# Table of density, band gap and mean nearest-neighbour distance for crystals that contain nitrogen

Here we list 10 crystals that contain nitrogen together with their density, band gap and mean nearest-neighbour distance. The values are results of PBE calculations that we run in VASP 6.6.1. The column for mean atomic mass comes from the formula alone.

| crystal | density (g/cm³) | band gap (eV) | mean nearest-neighbour distance (Å) | mean atomic mass (u) |
|---|---|---|---|---|
| ZrHf2MoN4 (Pmm2) | 10.842 | 0.0 | 2.2069 | 75.02 |
| Mo8N5 (Cmmm) | 9.168 | 0.0 | 2.1251 | 64.43 |
| Y2PN (P4/mmm) | 4.867 | 0.0 | 2.6631 | 55.70 |
| NbMo7N8 (P3m1) | 8.902 | 0.0 | 2.1642 | 54.79 |
| HfGe2N4 (R3m) | 7.821 | 0.9 | 1.9918 | 54.25 |
| Y5InN6 (C2/m) | 6.144 | 0.7 | 2.4160 | 53.62 |
| Zn3BN3 (P4/mmm) | 5.498 | 0.0 | 1.7610 | 35.57 |
| YAl2GaN4 (I4/mmm) | 5.168 | 1.5 | 2.0435 | 33.58 |
| Y2Sc3Al3N8 (Pmm2) | 4.617 | 0.5 | 2.1636 | 31.61 |
| NaNO3 (R32) | 2.095 | 2.8 | 1.5066 | 17.00 |

A mean band gap of 0.0 eV holds for the 3 crystals that contain molybdenum, against 0.9 eV for the remaining ones. Most crystals that have a larger band gap show a lower mean atomic mass. The tendency does not hold for HfGe2N4 and Zn3BN3. With 0.9 eV against 0.0 eV, HfGe2N4 has the larger band gap, yet its mean atomic mass (54.25 u) is higher than that of Zn3BN3 (35.57 u). Expect slightly too large volumes from PBE, and therefore slightly too low densities.